# Change in volume per atom, distance to the site's neighbours and maximum gap near the Fermi level for a set of point defects in crystals that contain zinc

For this report I calculated the change in volume per atom, distance to the site's neighbours and maximum gap near the Fermi level of 7 point defects in crystals that contain zinc, using r2SCAN in VASP, and the results are gathered in the table below.

| crystal | crystal structure | defect | change in volume (%) | mean distance to neighbours (Å) | max. gap near the Fermi level (eV) |
|---|---|---|---|---|---|
| ZnO | zinc blende | 12.5% N | -0.26 | 1.9323 | 0.96 |
| MgZn2O3 | P3m1 | 8.33% N | 0.89 | 2.0023 | 1.38 |
| ZnF2 | rutile | Hg-doped, cell of 48 atoms | 2.53 | 2.2682 | 3.58 |
| MgZnIn4O8 | F-43m | 3.12% F | 1.09 | 2.3297 | 2.03 |
| ZnCd2SeS2 | Imm2 | Ga-doped, cell of 30 atoms | 1.39 | 2.4548 | 1.43 |
| Zn2Cd2SeS3 | Pm | 16.7% Sb | 4.61 | 2.6163 | 0.72 |
| ZnCu2GeSe4 | I-42m | 12.5% Pb | 5.52 | 2.8525 | 0.28 |

In most cases a larger change in volume per atom goes with a larger distance to the site's neighbours. Hg-doped ZnF2 goes against this. Its change in volume per atom is larger than that of MgZnIn4O8 with 3.12% F (2.53 % against 1.09 %), yet its distance to the site's neighbours is smaller (2.2682 Å against 2.3297 Å). ZnCu2GeSe4 with 12.5% Pb comes out with the largest change in volume per atom in the table, 5.52 %, whilst ZnO with 12.5% N has the smallest change in volume per atom, -0.26 %.